**Bulk moduli of crystals of two elements**

For 7 crystals of two elements, the bulk moduli were calculated at the PBEsol level using the unnamed code. The results are collected in the following table. Note on the columns: the mean atomic mass is obtained from the formula, not from the calculations.

| crystal | structure | mean atomic mass (u) | bulk modulus (GPa) |
|---|---|---|---|
| ZrRh3 | Pm-3m | 100 | 238 |
| TeO2 | P4_12_12 | 53 | 43 |
| ZrAl3 | Pm-3m | 43 | 109 |
| YAu2 | I4/mmm | 161 | 114 |
| Pt3Sn | Pm-3m | 176 | 230 |
| Zn8Cu5 | I-43m | 65 | 128 |
| TbN | rock salt | 86 | 163 |

- As a rule, though not without exception, a crystal with a higher bulk modulus also has a higher mean atomic mass.
- The trend does not hold for every pair. TbN has the higher bulk modulus (163 GPa against 114 GPa), yet its mean atomic mass is lower than that of YAu2 (86 u against 161 u).
- The highest bulk modulus in the table belongs to ZrRh3, with 238 GPa. The lowest belongs to TeO2, with 43 GPa.